Using VASP, the maximum shift of a host atom and gap between filled and empty levels of 9 point defects in crystals that contain oxygen were calculated with r2SCAN. The results are set out in the table below.

| crystal | crystal structure | defect | max. shift of a host atom (Å) | gap between filled and empty levels (eV) |
|---|---|---|---|---|
| Si3GeO8 | C2 | Ge-on-Si antisite (site 1 of 2), cell of 24 atoms | 0.156 | 5.2 |
| SiGe3O8 | C2/m | H interstitial, cell of 37 atoms | 0.179 | 0.0 |
| VSO5 | P4/n | H interstitial, cell of 29 atoms | 0.251 | 0.7 |
| Mg2Zr3O8 | P6_3mc | Zr-on-Mg antisite (4-fold site), cell of 26 atoms | 0.363 | 0.6 |
| Ba3CaRu2O9 | P6_3/mmc | Ba vacancy (site 1 of 2), cell of 29 atoms | 0.202 | 0.0 |
| Zr2HfTiO8 | Cmm2 | O vacancy (site 2 of 4), cell of 23 atoms | 0.173 | 0.5 |
| LuAl3O6 | R3 | Al vacancy (site 1 of 3), cell of 39 atoms | 0.466 | 0.8 |
| SrO | rock salt | Sr vacancy, cell of 31 atoms | 0.194 | 0.0 |
| ThHf2O6 | P-31m | Li interstitial, cell of 28 atoms | 0.187 | 0.0 |

Ordering the crystals by maximum shift of a host atom does not bring any evident order to their gap between filled and empty levels.